## Results for point defects in crystals that contain aluminium: outward shift of the neighbours, defect formation energy and maximum shift of a host atom

Using UPET with PET-MAD-S 1.6, we computed outward shift of the neighbours, defect formation energy and maximum shift of a host atom for 11 point defects in crystals that contain aluminium. The values follow.

| crystal | crystal structure | defect | mean outward shift of neighbours (Å) | defect formation energy (eV) | max. shift of a host atom (Å) |
|---|---|---|---|---|---|
| AlGaIn2N4 | I-4 | Ga-on-In antisite (site 1 of 2), cell of 32 atoms | -0.14 | -0.8 | 0.15 |
| Sc2Al3Pd3 | P-4m2 | Al-on-Pd antisite (next to 6 Al, 2 Pd and 4 Sc), cell of 32 atoms | 0.01 | 0.4 | 0.16 |
| Al2GaAs3 | C2/m | As-on-Ga antisite, cell of 30 atoms | 0.01 | 0.5 | 0.05 |
| Al4CuRu | R-3m | Cu-on-Ru antisite, cell of 24 atoms | 0.01 | 0.6 | 0.02 |
| ScAl2GaSe6 | R3 | Ga-on-Al antisite (site 1 of 2), cell of 40 atoms | 0.02 | 1.1 | 0.03 |
| ScAlGaInO6 | R3 | Al-on-Sc antisite, cell of 40 atoms | -0.13 | 1.8 | 0.18 |
| Ti2TaAl8Ru | Amm2 | Al-on-Ti antisite (site 1 of 2), cell of 36 atoms | -0.01 | 1.8 | 0.06 |
| AlGa2Sb2As | Cm | Ga vacancy (next to 1 As and 3 Sb), cell of 35 atoms | -0.23 | 2.6 | 0.34 |
| Al4SbAsP2 | R3m | As-on-Al antisite (next to 4 P), cell of 32 atoms | 0.10 | 2.7 | 0.14 |
| TiNb2AlC2 | P3m1 | Al vacancy (next to 6 Al, 3 Nb and 3 Ti), cell of 47 atoms | -0.01 | 3.1 | 0.05 |
| AlGa2Sb3 | Pm | Sb vacancy (site 4 of 6), cell of 23 atoms | -0.22 | 3.4 | 0.65 |

The largest outward shift of the neighbours belongs to the As-on-Al antisite in Al4SbAsP2 (0.10 Å), the smallest to the Ga vacancy in AlGa2Sb2As (-0.23 Å). Crystals whose maximum shift of a host atom is larger tend to have a smaller outward shift of the neighbours.

An exception: the As-on-Al antisite in Al4SbAsP2 has the larger maximum shift of a host atom (0.14 Å against 0.02 Å for the Cu-on-Ru antisite in Al4CuRu) but a larger outward shift of the neighbours (0.10 Å against 0.01 Å). The Al-on-Pd antisite in Sc2Al3Pd3 is another exception: its maximum shift of a host atom is larger than that of the Al-on-Ti antisite in Ti2TaAl8Ru (0.16 Å against 0.06 Å), yet its outward shift of the neighbours is larger (0.01 Å against -0.01 Å). Mean outward shift of the neighbours: -0.12 Å for the 6 crystals that contain gallium, 0.02 Å for the others.